## Crystals that contain silver: density, band gap, formation energy and mean nearest-neighbour distance

For 10 crystals that contain silver, the density, band gap, formation energy and mean nearest-neighbour distance were calculated with vdW-DF3-opt2 using Quantum ESPRESSO, and the results are collected in the table below.

```
crystal             density (g/cm³)  band gap (eV)  formation energy (eV/atom)  mean nearest-neighbour distance (Å)
BeAg2GeS4 (I-42m)               4.5            0.6                     -0.4833                               2.2456
HfBeAg2S4 (I-42m)               5.3            1.8                     -0.8507                               2.2626
BeAg2SnS4 (I-42m)               4.7            0.2                     -0.5022                               2.2667
BeAg2PbS4 (I-42m)               5.4            0.0                     -0.3966                               2.2697
AgGaS2 (I-42d)                  4.7            0.8                     -0.5841                               2.3600
GaCd2AgS4 (I-42m)               4.7            0.8                     -0.6500                               2.3897
AlAgHg2Se4 (I-42m)              6.6            0.0                     -0.3935                               2.5077
GaCd2AgSe4 (I-42m)              5.6            0.3                     -0.5101                               2.5095
AgPd2Sn (P4/mmm)               10.7            0.0                     -0.3037                               2.8081
AgAu2Sn (P4/mmm)               13.4            0.0                     -0.0855                               2.8737
```

If the crystals are compared in pairs, the one with the higher density usually also has the larger mean nearest-neighbour distance. Compare HfBeAg2S4 with AgGaS2: HfBeAg2S4 has the higher density (5.3 g/cm³ against 4.7 g/cm³) but the smaller mean nearest-neighbour distance (2.2626 Å against 2.3600 Å). The series BeAg2GeS4 4.5 g/cm³, BeAg2SnS4 4.7 g/cm³, BeAg2PbS4 5.4 g/cm³ differs in one element only, taken successively down its group. Along it, the density rises each time. The density ranges from 4.5 g/cm³ for BeAg2GeS4 to 13.4 g/cm³ for AgAu2Sn. For the 3 crystals that contain tin, the mean density comes to 9.6 g/cm³. For all other crystals it is 5.3 g/cm³.